# Grüneisen parameter and Poisson's ratio across elemental crystals

Below are the Grüneisen parameter and Poisson's ratio of 15 elemental crystals, all computed with PET-OMAD-S using UPET 0.3.1.

| crystal | structure | Grüneisen parameter at 300 K | Poisson's ratio |
|---|---|---|---|
| Pd | P6_3/mmc | 2.52 | 0.42 |
| Pd | R-3m | 2.45 | 0.42 |
| Pb | hcp | 3.01 | 0.41 |
| Pb | fcc | 2.69 | 0.40 |
| Cu | R-3m | 2.07 | 0.34 |
| Tc | fcc | 1.90 | 0.34 |
| Re | fcc | 3.27 | 0.32 |
| Al | fcc | 1.84 | 0.30 |
| Ga | Cmce | 1.69 | 0.30 |
| Sr | hcp | 1.04 | 0.28 |
| Ge | P4_32_12 | 0.98 | 0.24 |
| Rh | fcc | 2.37 | 0.23 |
| As | R-3m | 1.60 | 0.22 |
| Te | P3_121 | 0.06 | 0.18 |
| Be | hcp | 1.37 | 0.09 |

A larger Grüneisen parameter tends to go with a higher Poisson's ratio. Re goes against this: its Grüneisen parameter is larger than that of Pd (R-3m) (3.27 against 2.45), yet its Poisson's ratio is lower (0.32 against 0.42).